This entry collects volume per atom and minimum direct gap for 18 crystals of space group Imm2. The values come from PBE calculations carried out in VASP 6.6.1. No calculation is needed for the mean atomic mass, which is determined by the formula.

| crystal | mean atomic mass (u) | volume per atom (Å³) | minimum direct gap (eV) |
|---|---|---|---|
| Al4GaIn2Sb7 | 90 | 31.855 | 0.3 |
| Sc2GeTe3S | 82 | 27.789 | 0.4 |
| MgCd2O3 | 50 | 15.253 | 0.5 |
| HfTi2Ni3Sn3 | 90 | 18.081 | 0.6 |
| SnPb2Te2Se | 145 | 33.469 | 0.7 |
| B5P3N2 | 17 | 9.262 | 0.7 |
| AlGaBP3 | 33 | 17.558 | 0.8 |
| Ga4InN5 | 46 | 12.544 | 0.8 |
| RbK3Te4Se | 88 | 43.839 | 0.9 |
| ZnCdSn2O4 | 60 | 18.637 | 1.4 |
| Al4GaIn2P7 | 45 | 22.294 | 1.4 |
| Al5As2P3 | 38 | 21.879 | 1.5 |
| Mg3Zn5O8 | 33 | 12.868 | 1.6 |
| ScAlBi2O6 | 59 | 13.135 | 2.1 |
| Zr2SiGeO8 | 34 | 11.026 | 2.2 |
| LiNO2 | 13 | 10.697 | 2.3 |
| BaHfAl2O6 | 47 | 11.263 | 3.9 |
| YNbO4 | 41 | 22.195 | 4.0 |

The volume per atom and the mean atomic mass tend to go up and down together across the table. The tendency does not hold for ScAlBi2O6 and Al5As2P3. Although ScAlBi2O6 has a higher mean atomic mass (59 u, against 38 u for Al5As2P3), its volume per atom of 13.135 Å³ is smaller than the 21.879 Å³ of Al5As2P3. Comparing BaHfAl2O6 with AlGaBP3 gives a further exception. Although the mean atomic mass is higher for BaHfAl2O6 (47 u) than for AlGaBP3 (33 u), the volume per atom of BaHfAl2O6 (11.263 Å³) is smaller than that of AlGaBP3 (17.558 Å³).